The table lists the change in volume per atom, distance to the site's neighbours and gap between filled and empty levels of 8 sulfur-doped crystals that contain oxygen. All values were calculated with r2SCAN in the unnamed code.

```
crystal   crystal structure                     defect  change in volume (%)  mean distance to neighbours (Å)  gap between filled and empty levels (eV)
MgGeO3                  R-3  S-doped, cell of 40 atoms                  3.90                            2.252                                     3.817
Ni2SiO4              spinel  S-doped, cell of 28 atoms                  4.67                            2.084                                     1.296
BaCu2O2            I4_1/amd  S-doped, cell of 30 atoms                  3.70                            2.095                                     1.658
TiO2               P4_2/mnm  S-doped, cell of 24 atoms                  7.91                            2.313                                     1.785
MgAl2O4              spinel  S-doped, cell of 56 atoms                  2.26                            2.262                                     5.152
Ba2In2O5               Ima2  S-doped, cell of 36 atoms                  3.46                            2.427                                     1.316
Ba3SiO5              I4/mcm  S-doped, cell of 36 atoms                  4.19                            2.103                                     3.955
Ba3SnO                Pm-3m  S-doped, cell of 40 atoms                  3.74                            2.961                                     0.000
```

No clear tendency connects the gap between filled and empty levels with the distance to the site's neighbours in these crystals. The largest value of the gap between filled and empty levels is 5.152 eV, for S-doped MgAl2O4. The smallest is 0.000 eV, for S-doped Ba3SnO.